## Formation energy, mean nearest-neighbour distance and density across crystals of space group P6/mmm that contain copper

The table below lists the formation energy, mean nearest-neighbour distance and density of 6 crystals of space group P6/mmm that contain copper, all calculated with PBE in VASP.

| crystal | formation energy (eV/atom) | mean nearest-neighbour distance (Å) | density (g/cm³) |
|---|---|---|---|
| PrCu3C2 | 0.597 | 2.2719 | 8.2 |
| CoCu2Ag | 0.541 | 2.5209 | 7.5 |
| SrScCu10 | -0.079 | 2.5684 | 7.0 |
| CaCu5 | -0.127 | 2.5842 | 6.4 |
| SrGdCu10 | -0.118 | 2.5970 | 7.7 |
| SrLaCu10 | -0.113 | 2.6222 | 7.4 |

Sorting the table by mean nearest-neighbour distance shows the formation energy mostly falling, so crystals with a larger mean nearest-neighbour distance usually have a lower formation energy. One exception to this is SrLaCu10, which has a larger mean nearest-neighbour distance than CaCu5 (2.6222 Å against 2.5842 Å), yet its formation energy of -0.113 eV/atom is higher than the -0.127 eV/atom of CaCu5.